## The elastic constant C11 and elastic constant C44 of crystals that contain sulfur as calculated

The table below lists the elastic constant C11 and elastic constant C44 of 12 crystals that contain sulfur, as I calculated them with r2SCAN in the unnamed plane-wave code.

```
crystal      structure  C11 (GPa)  C44 (GPa)
Li3CrS4          P-43m       31.9        2.8
ZnHg4S5          I-4m2       90.2       24.7
CaSn3S4          Pm-3m      140.7       20.9
CaSn3Se3S        Pm-3m      131.5       19.0
Na2S          P6_3/mmc       58.1       21.4
AlGaAg2S4          I-4       91.2       24.2
La4Se3S          Pm-3m      185.8       19.6
NiS          NiAs type      189.0        5.5
Sn3SeS2          P-3m1       96.9       48.2
Zn2SeS           P-4m2      124.0       45.0
Li3NbS4          P-43m       31.9        3.8
CuS        zinc blende      105.8       27.4
```

The elastic constant C44 of Sn3SeS2, 48.2 GPa, is the highest in the table, and that of Li3CrS4, 2.8 GPa, is the lowest. In these data the elastic constant C44 shows no clear dependence on the elastic constant C11. A mean elastic constant C44 of 33.0 GPa is found for the 4 crystals that contain selenium, against 16.3 GPa for the remaining ones.